For each of 10 crystals of the Cu3Au type, the table gives transverse speed of sound and mean nearest-neighbour distance. These are PW91 results obtained with SIESTA.

```
crystal,transverse speed of sound (km/s),mean nearest-neighbour distance (Å)
YIn3,1.822,3.291
LuIn3,1.575,3.261
ScIn3,1.738,3.212
Pt3Pb,1.559,2.935
AgPt3,1.787,2.831
TaRu3,3.106,2.762
LiPt3,2.168,2.744
Cu3Pd,2.260,2.622
TaCo3,3.292,2.567
NiCu3,2.393,2.534
```

Of the crystals listed, YIn3 has the largest mean nearest-neighbour distance and NiCu3 the smallest. Crystals with a higher transverse speed of sound mostly have a smaller mean nearest-neighbour distance.

YIn3 and Pt3Pb depart from this. The transverse speed of sound of YIn3 is higher (1.822 km/s against 1.559 km/s), but its mean nearest-neighbour distance is larger (3.291 Å against 2.935 Å). Likewise, TaRu3 has a higher transverse speed of sound than Cu3Pd (3.106 km/s against 2.260 km/s) and still a larger mean nearest-neighbour distance (2.762 Å against 2.622 Å).